# Table of mean nearest-neighbour distance and formation energy for crystals that contain silicon

The mean nearest-neighbour distance and formation energy of 9 crystals that contain silicon were calculated with SevenNet-l3i5, using SevenNet, and are collected in the table.

```
crystal	structure	mean nearest-neighbour distance (Å)	formation energy (eV/atom)
LaYSi2O7	C2/m	1.77	-3.2076
LuNbSi2O8	I-4m2	1.73	-2.8927
Ti3SiO4	Imm2	2.10	-2.1068
Zr3Si3N8	R3	1.82	-1.1114
Ni3Pt2RuSi3	Amm2	2.35	-0.6483
Sc2MnFeSi2	P-4m2	2.51	-0.6259
TiSi2	Cmcm	2.51	-0.5785
CoNi2AuSi4	Pm	2.30	-0.3343
SrAl2Si2	P-3m1	2.67	-0.3120
```

The extremes of mean nearest-neighbour distance are SrAl2Si2 with 2.67 Å and LuNbSi2O8 with 1.73 Å. Crystals with a higher formation energy mostly have a larger mean nearest-neighbour distance as well. The tendency does not hold for CoNi2AuSi4 and Sc2MnFeSi2. Although CoNi2AuSi4 has the higher formation energy of the two (−0.3343 eV/atom, −0.6259 eV/atom), its mean nearest-neighbour distance of 2.30 Å is smaller than the 2.51 Å of Sc2MnFeSi2.